The following table contains bulk modulus, mean nearest-neighbour distance and Young's modulus for 10 crystals that contain platinum. The values were calculated with SevenNet 0.13.0 at the SevenNet-0 level.

```
crystal	structure	bulk modulus (GPa)	mean nearest-neighbour distance (Å)	Young's modulus (GPa)
Li2PtC2	P-3m1	62.3	1.860	62.5
Zr6ZnPt	Pm-3	101.5	2.810	39.5
NiPdPt2Si4	Pm	151.0	2.407	97.6
Fe2CoNi2Pt3	Pmm2	156.6	2.554	135.5
MgCdPt4	P-6	156.7	2.831	84.5
Mn2PdPt	Pmmm	168.9	2.707	107.4
Fe2Co3Pt3	P-4m2	188.1	2.611	120.3
Co6PdPtSi8	R3	197.2	2.339	167.1
Nb5Pt2Mo	P-4m2	209.5	2.652	125.9
NiPt3	Cu3Au type	241.2	2.741	180.7
```

The bulk modulus is mostly higher where the Young's modulus is higher. Against this trend, the bulk modulus of Fe2CoNi2Pt3 (156.6 GPa) is lower than that of Mn2PdPt (168.9 GPa), even though the Young's modulus of Fe2CoNi2Pt3 (135.5 GPa) is higher than that of Mn2PdPt (107.4 GPa). The bulk modulus ranges from 62.3 GPa for Li2PtC2 to 241.2 GPa for NiPt3.